## Band gaps for crystals of space group Imm2

For 11 crystals of space group Imm2, the band gaps below were calculated with LAK using VASP. Geometries come from a prior relaxation with PBE. Unlike the other columns, the mean atomic mass comes from the formula alone.

\begin{tabular}{lrr}
\hline
crystal & mean atomic mass (u) & band gap (eV) \\
\hline
AlB2N3 & 15 & 4.02 \\
ScAl2InO6 & 31 & 3.15 \\
NbVO4 & 35 & 0.54 \\
TiAl2PbO6 & 41 & 1.73 \\
ZrHfTi2O8 & 41 & 2.85 \\
ZrAl2PbO6 & 45 & 2.92 \\
HfAl2PbO6 & 54 & 3.64 \\
AlWN2 & 60 & 0.00 \\
Ga2BAs3 & 63 & 0.95 \\
TaNbAsP & 95 & 0.00 \\
Rh3Ru & 102 & 0.00 \\
\hline
\end{tabular}

A larger band gap tends to go with a lower mean atomic mass. HfAl2PbO6 is an exception: its band gap is larger than that of NbVO4 (3.64 eV against 0.54 eV), yet its mean atomic mass is higher (54 u against 35 u). The band gap averages 2.58 eV among the 6 crystals that contain aluminium and 0.87 eV among the others. In the series TiAl2PbO6 1.73 eV, ZrAl2PbO6 2.92 eV, HfAl2PbO6 3.64 eV, one element moves down its group and the band gap rises at each step.